Point defects in crystals that contain tungsten: change in volume per atom and substitution energy

Calculations with PBEsol in GPAW 26.7.0 supply the change in volume per atom and substitution energy of the 9 point defects in crystals that contain tungsten shown below.

| crystal | crystal structure | defect | change in volume (%) | substitution energy (eV) |
|---|---|---|---|---|
| W2MoSi6 | C222 | Re-doped, cell of 36 atoms | -0.06 | 1.26 |
| NbWSiC | Pmm2 | As-doped, cell of 32 atoms | 0.22 | 0.07 |
| Ti2Al9W | P4/mmm | Sc-doped, cell of 24 atoms | 1.53 | -0.35 |
| TaNbW2C4 | P3m1 | Sb-doped, cell of 32 atoms | 1.54 | 6.58 |
| WP2 | Cmc2_1 | Sn-doped, cell of 36 atoms | 1.77 | 2.03 |
| W2Si3Ge | P2/m | Sb-doped, cell of 24 atoms | 2.19 | 1.73 |
| WGe2 | I4/mmm | Bi-doped, cell of 27 atoms | 2.83 | 2.55 |
| Ta2NbWC4 | P3m1 | Bi-doped, cell of 32 atoms | 2.87 | 7.80 |
| W2C | P-31m | S-doped, cell of 27 atoms | 3.01 | 2.10 |

The highest substitution energy in the table belongs to Bi-doped Ta2NbWC4 (7.80 eV). The lowest is that of Sc-doped Ti2Al9W (-0.35 eV). A tendency is apparent: the change in volume per atom is mostly larger in those crystals where the substitution energy is higher.

Compare Re-doped W2MoSi6 and Sc-doped Ti2Al9W: the substitution energy is higher for Re-doped W2MoSi6 (1.26 eV against -0.35 eV), whereas the change in volume per atom of Re-doped W2MoSi6 is smaller (-0.06 % against 1.53 %). This does not follow the tendency. A mean substitution energy of 4.82 eV is found for the 3 crystals that contain niobium, and one of 1.55 eV for all other crystals in the table.

All defects considered are neutral. Their energies are given for atoms exchanged with the pure elements.